**Table of band gaps for crystals of space group P-3m1**

Calculations with LDA in Elk 10.4.9 gave the band gaps shown here for 8 crystals of space group P-3m1. The calculations used structures previously relaxed with rev-vdW-DF2. Unlike the other quantities, the mean atomic mass requires no calculation beyond the formula.

| crystal | mean atomic mass (u) | band gap (eV) |
|---|---|---|
| MgB2H8 | 4.91 | 4.3 |
| Ga2Ge2S5 | 49.45 | 0.0 |
| MoSeS | 68.99 | 0.0 |
| Sc2Ge2Se5 | 70.00 | 0.7 |
| Ga2Ge2Se5 | 75.51 | 0.0 |
| Sc2Ge2Te5 | 97.02 | 0.6 |
| Ga2Ge2Te5 | 102.52 | 0.0 |
| Ge2Sb2Te5 | 114.09 | 0.2 |

No clear relation between mean atomic mass and band gap is seen in this table.

Band gaps calculated with LDA are usually smaller than measured ones.